The longitudinal speed of sound and shear modulus listed here for 9 crystals of space group R3 are calculated values (MACE-MPA-0, MACE 0.3.16).

```
crystal,longitudinal speed of sound (km/s),shear modulus (GPa)
Zn4Si3GeO12,8.1,115.7
Co8Si7Ge,7.7,125.3
Ti2GaCuO6,7.1,60.6
LaAl2Ga5O12,6.9,73.3
Li4Ta3NbO12,5.7,76.1
Hf2InCuO6,5.0,49.5
Li2VBiO6,4.6,32.0
LiPb2BiO6,3.9,37.6
PdPt3Bi7Sb,3.1,25.8
```

The shear modulus is highest for Co8Si7Ge (125.3 GPa) and lowest for PdPt3Bi7Sb (25.8 GPa). Crystals with a higher longitudinal speed of sound tend to have a higher shear modulus. An exception: Ti2GaCuO6 has a higher longitudinal speed of sound than Li4Ta3NbO12 (7.1 km/s against 5.7 km/s), yet its shear modulus is lower (60.6 GPa against 76.1 GPa). Crystals that contain bismuth (3 in the table) average 31.8 GPa in shear modulus, while the others average 83.4 GPa.